### Maximum shift of a host atom, outward shift of the neighbours and defect formation energy of point defects in crystals that contain arsenic

The following maximum shift of a host atom, outward shift of the neighbours and defect formation energy values were obtained from UPET calculations with PET-MAD-S 1.6+D3(BJ). The set comprised 13 point defects in crystals that contain arsenic.

| crystal | crystal structure | defect | max. shift of a host atom (Å) | mean outward shift of neighbours (Å) | defect formation energy (eV) |
|---|---|---|---|---|---|
| AlGa2As2P | P3m1 | Al-on-As antisite (next to 3 Al and 1 Ga), cell of 24 atoms | 0.09 | 0.1 | 3.92 |
| In4As3P | Amm2 | In vacancy (next to 4 As), cell of 31 atoms | 0.32 | -0.3 | 3.86 |
| Al2Ga2As3P | P-4m2 | Al-on-As antisite (next to 2 Al and 2 Ga), +0.5% biaxial strain in the (001) plane, cell of 32 atoms | 0.09 | 0.1 | 3.61 |
| GaIn2As3 | P3m1 | As vacancy (next to 3 Ga and 1 In), cell of 23 atoms | 0.73 | 0.0 | 3.07 |
| AlGa7As6P2 | R3 | As vacancy (next to 1 Al and 3 Ga), cell of 31 atoms | 1.06 | 0.0 | 2.64 |
| In2SbAs | P-4m2 | As vacancy, cell of 31 atoms | 0.44 | -0.4 | 2.61 |
| AlIn6As7 | Cm | As vacancy (site 5 of 7), cell of 27 atoms | 0.56 | -0.2 | 2.56 |
| Si3As4 | P-43m | As vacancy, cell of 27 atoms | 1.44 | -0.5 | 2.48 |
| SrCaAsI | Pmm2 | Ca vacancy, cell of 31 atoms | 2.43 | 2.4 | 2.45 |
| AlGa3SbAs3 | Pm | Sb-on-Ga antisite (next to 4 As), cell of 32 atoms | 0.23 | 0.2 | 2.28 |
| NaScZn4As4 | P2/m | Zn vacancy (7-fold site), cell of 29 atoms | 0.20 | -0.1 | 1.79 |
| AgAsS2 | R-3 | S-on-As antisite, cell of 24 atoms | 0.50 | 0.1 | 1.36 |
| As2Se3 | C2/m | Se vacancy (site 1 of 3), cell of 29 atoms | 0.64 | -0.1 | 1.33 |

Sorting the entries by maximum shift of a host atom did not bring any order into the outward shift of the neighbours. The Ca vacancy in SrCaAsI came out with the largest outward shift of the neighbours, 2.4 Å. At the other end, the As vacancy in Si3As4 gave -0.5 Å.